Calculated density, lattice parameter c and lattice parameter b for crystals of space group P1 that contain sulfur

Here we have 6 crystals of space group P1 that contain sulfur, and for each of them the density, lattice parameter c and lattice parameter b as calculated with HSE06+D3. The calculations were run in VASP 6.6.1.

| crystal | density (g/cm³) | c (Å) | b (Å) |
|---|---|---|---|
| P4SeS5 | 2.5 | 10.72 | 10.1025 |
| P8Se11S | 3.6 | 11.24 | 10.2633 |
| ZrSeS | 4.5 | 7.19 | 6.4339 |
| BiSbS4 | 5.2 | 9.71 | 8.0140 |
| BiSb5Te3Se4S2 | 6.0 | 10.25 | 7.0773 |
| Bi3Sb3Te3Se4S2 | 6.6 | 10.23 | 7.1499 |

There is a tendency here: where the lattice parameter b is larger, the lattice parameter c is mostly larger as well. The tendency does not always hold. For BiSbS4 the lattice parameter b is 8.0140 Å, for BiSb5Te3Se4S2 it is 7.0773 Å. The lattice parameter c of BiSbS4 is 9.71 Å, which is smaller than the 10.25 Å of BiSb5Te3Se4S2. Among the crystals, 3 contain antimony. Their mean lattice parameter b is 7.4137 Å, whereas that of the others is 8.9332 Å.